Calculated with AM05 in VASP, the band gap, effective electron mass and effective hole mass of 8 crystals that contain zinc are set out below. All crystal structures were relaxed beforehand with r2SCAN. Unlike the other values, the mean atomic mass is fixed by the formula and was not calculated. Whether every crystal listed here can actually be made is not established by these calculations. Some are known only on paper.

| crystal | band gap (eV) | electron mass (mₑ) | mean atomic mass (u) | hole mass (mₑ) |
|---|---|---|---|---|
| MgTiZnSnO6 (R3) | 2.81 | 0.968 | 35.2 | 1.5 |
| MgZn3O4 (Cmc2_1) | 1.39 | 0.223 | 35.6 | 0.7 |
| ZnMoO4 (I4_1/a) | 1.66 | 1.010 | 37.6 | 3.2 |
| Mg2Zn5CdO8 (P1) | 1.12 | 0.204 | 38.5 | 0.7 |
| MgZnCd2O4 (Cmc2_1) | 0.65 | 0.151 | 47.3 | 0.5 |
| Mg2ZnCd5O8 (Cm) | 0.55 | 0.143 | 50.3 | 0.5 |
| ZnCdSe2 (P-4m2) | 0.77 | 0.074 | 83.9 | 0.2 |
| Zn4Te3S (Cm) | 0.68 | 0.117 | 84.5 | 0.2 |

On the whole, a larger effective electron mass goes with a larger effective hole mass. Averaged over the 4 crystals that contain cadmium, the effective hole mass is 0.5 mₑ. For the others the mean is 1.4 mₑ.